In what follows, 9 point defects in crystals that contain potassium are compared by their distance to the site's neighbours and maximum gap near the Fermi level, all calculated with LDA in VASP 6.6.1.

\begin{tabular}{lrrrr}
\hline
crystal & crystal structure & defect & mean distance to neighbours (Å) & max. gap near the Fermi level (eV) \\
\hline
K2PtS2 & Immm & Cu-doped, cell of 35 atoms & 2.30 & 0.8 \\
KNbO3 & P4mm & 16.7\% W, +2.25\% biaxial strain in the (001) plane & 1.95 & 1.5 \\
K2TaNbO6 & P4/mmm & Ti-doped, cell of 40 atoms & 1.97 & 1.5 \\
KNaH2 & P4/mmm & 25\% Sr & 2.45 & 1.8 \\
KLaTi2O6 & P4/mmm & Na-doped, cell of 40 atoms & 2.78 & 1.8 \\
RbKCl2 & P4/mmm & Cu-doped, cell of 32 atoms & 2.88 & 2.7 \\
KScO2 & R-3m & Eu-doped, cell of 28 atoms & 2.52 & 3.1 \\
RbKIBr & R3m & Se-doped, cell of 28 atoms & 3.33 & 3.1 \\
K2BrCl & R-3m & 25\% Se & 3.16 & 3.4 \\
\hline
\end{tabular}

As a rule, the maximum gap near the Fermi level tends to be larger where the distance to the site's neighbours is larger. One exception is Cu-doped K2PtS2: its distance to the site's neighbours is larger than that of KNbO3 with 16.7% W (2.30 Å against 1.95 Å), yet its maximum gap near the Fermi level, 0.8 eV, is smaller than that of KNbO3 with 16.7% W, 1.5 eV.